### Computed mean nearest-neighbour distance and band gap for crystals of space group Cmcm

For 9 crystals of space group Cmcm, the mean nearest-neighbour distance and band gap were calculated with PBE+D3(BJ) in VASP 6.6.1 and are given below.

| crystal | mean nearest-neighbour distance (Å) | band gap (eV) |
|---|---|---|
| Ta2O5 | 1.902 | 3.121 |
| CeTe3 | 3.152 | 0.000 |
| Sb2O5 | 1.990 | 0.484 |
| SnTe5 | 3.048 | 0.000 |
| LiHO | 1.290 | 3.831 |
| YTe3 | 3.097 | 0.000 |
| V2O5 | 1.699 | 2.085 |
| Ta2NiS5 | 2.337 | 0.000 |
| CuBiSCl2 | 2.552 | 0.681 |

The mean band gap is 2.380 eV for the 4 crystals that contain oxygen and 0.136 eV for all others. Crystals with a larger band gap tend to have a smaller mean nearest-neighbour distance. Ta2O5 and V2O5 do not follow this: Ta2O5 has the larger band gap (3.121 eV against 2.085 eV), but its mean nearest-neighbour distance is larger (1.902 Å against 1.699 Å).

Measured band gaps are usually larger than those from PBE+D3(BJ).